### The volume per atom, maximum zone-centre phonon frequency without LO shift and band gap of crystals that contain calcium

In this table you will find 9 crystals that contain calcium. I computed their volume per atom, maximum zone-centre phonon frequency without LO shift and band gap with optB88-vdW, running CP2K. The column with the mean atomic mass needs no calculation, since the formula already fixes it.

| crystal | mean atomic mass (u) | volume per atom (Å³) | max. phonon at Γ, no LO shift (cm⁻¹) | band gap (eV) |
|---|---|---|---|---|
| CaLa2Hf (P-3m1) | 124.1 | 34.00 | 116.99 | 0.0 |
| KCaBi (P4/nmm) | 96.1 | 40.78 | 188.36 | 1.0 |
| Ca2AsBr (P-6m2) | 58.7 | 33.30 | 212.27 | 1.0 |
| CaCl2 (Pnnm) | 37.0 | 27.51 | 250.33 | 5.4 |
| Ca2PCl (R-3m) | 36.6 | 25.42 | 278.38 | 1.7 |
| CaPCl (I4mm) | 35.5 | 27.50 | 316.32 | 0.0 |
| CaPd2P2 (I4/mmm) | 63.0 | 17.12 | 427.76 | 0.0 |
| CaSnO2 (P4mm) | 47.7 | 18.28 | 430.78 | 1.5 |
| CaCN2 (R-3m) | 20.0 | 14.60 | 1993.72 | 3.5 |

If we sort the table by maximum zone-centre phonon frequency without LO shift, CaLa2Hf comes at one end with 116.99 cm⁻¹ and CaCN2 at the other with 1993.72 cm⁻¹. As a rough rule, the larger the volume per atom, the lower the maximum zone-centre phonon frequency without LO shift, with some exceptions. Compare KCaBi and CaLa2Hf. The volume per atom is 40.78 Å³ for KCaBi and 34.00 Å³ for CaLa2Hf, the maximum zone-centre phonon frequency without LO shift 188.36 cm⁻¹ and 116.99 cm⁻¹. Here the crystal with the larger volume per atom has the higher maximum zone-centre phonon frequency without LO shift, contrary to the trend.